The table below collects the band gap and effective electron mass for 8 crystals that contain sodium, computed with PBEsol in VASP. One thing to keep in mind is that the structures were relaxed beforehand with a different method, PBE. Mean atomic mass is different: there is no calculation behind it, just the chemical formula. Some of these crystals exist only on paper, and calculations of this kind cannot tell whether all of them can be made.

| crystal | structure | band gap (eV) | mean atomic mass (u) | electron mass (mₑ) |
|---|---|---|---|---|
| Na3LiI4 | R-3m | 3.535 | 73 | 0.3 |
| Na4SiGeS4O2 | Cm | 2.468 | 29 | 0.4 |
| Na7AgO4 | R-3m | 0.917 | 28 | 0.4 |
| Na2TaAsO6 | R-3 | 2.306 | 40 | 0.4 |
| NaBiO2 | C2/m | 1.524 | 66 | 0.5 |
| KNaNb2O6 | R3 | 2.391 | 34 | 0.9 |
| NaLiTaNbO6 | R3 | 3.132 | 40 | 1.4 |
| NaZr2HO5 | Cm | 2.826 | 32 | 1.4 |

There is no obvious connection in this table between the effective electron mass of a crystal and its mean atomic mass.